Crystals of space group P-3m1: elastic constant C44, Young's modulus and elastic constant C13

We calculated the elastic constant C44, Young's modulus and elastic constant C13 of 9 crystals of space group P-3m1. The method was MEAM, and the program was LAMMPS 22 Jul 2025.

| crystal | C44 (GPa) | Young's modulus (GPa) | C13 (GPa) |
|---|---|---|---|
| Co6Pd | 82.31 | 237 | 142.1 |
| NiPd5 | 45.89 | 148 | 139.9 |
| Co5Cu | 67.42 | 208 | 130.1 |
| CoCu2 | 45.94 | 159 | 121.9 |
| Ni2Pd | 64.18 | 192 | 118.2 |
| NiPd | 48.90 | 175 | 117.0 |
| Fe3Co2Ni | 57.45 | 175 | 108.0 |
| TiAl2Ni3 | 47.15 | 141 | 90.3 |
| LiMg2 | 6.77 | 29 | 12.6 |

Sorting by Young's modulus roughly sorts the crystals by elastic constant C44 as well. Where the Young's modulus is higher, the elastic constant C44 is usually higher. An example against the trend is NiPd5. Its Young's modulus of 148 GPa exceeds the 141 GPa of TiAl2Ni3. Its elastic constant C44 of 45.89 GPa is nonetheless lower than that of TiAl2Ni3, which is 47.15 GPa. The mean Young's modulus is 195 GPa for the 4 crystals that contain cobalt. It is 137 GPa for all other crystals listed. The Young's modulus of Co6Pd is the highest in this set, at 237 GPa. At the other end, LiMg2 has a Young's modulus of 29 GPa.